None of the values below were measured. The formation energy, shear modulus and elastic constant C12 of these 14 crystals that contain gallium were calculated with SevenNet-0 in SevenNet 0.13.0. Of all the numbers in the table, only the mean atomic mass is fixed by the formula instead of calculated.

```
crystal,formation energy (eV/atom),shear modulus (GPa),C12 (GPa),mean atomic mass (u)
YGaN2 (P4/mmm),-0.822,98,119,47
Sc2AlGaO6 (P-6m2),-3.018,86,139,28
GaInSn2O6 (R3),-1.487,45,130,52
Sc2GaInO6 (P-3m1),-2.511,41,197,37
Al4GaP5 (I-4),-0.609,30,62,33
Al2GaIn2P5 (R3m),-0.404,29,51,51
GaAlP2 (R3m),-0.541,29,59,40
GaAuSn2O6 (R3),-1.230,28,134,60
Ga5InAs6 (R3),-0.319,24,40,76
LiGa2AgO4 (P3m1),-1.421,23,78,40
Ga5SbAs4 (R3m),-0.291,21,37,77
Ga3InSb2P2 (R3m),-0.196,19,35,79
Al2Ga3InSb6 (P3m1),-0.146,15,32,92
AlGaIn2Sb4 (P3m1),-0.128,13,32,102
```

- The 5 crystals that contain oxygen have a mean elastic constant C12 of 136 GPa, the others one of 52 GPa.
- Where the elastic constant C12 is higher, the formation energy is mostly lower.
- Not every pair fits. With an elastic constant C12 of 119 GPa, YGaN2 is ahead of LiGa2AgO4 at 78 GPa, but its formation energy of −0.822 eV/atom is higher than the −1.421 eV/atom of LiGa2AgO4.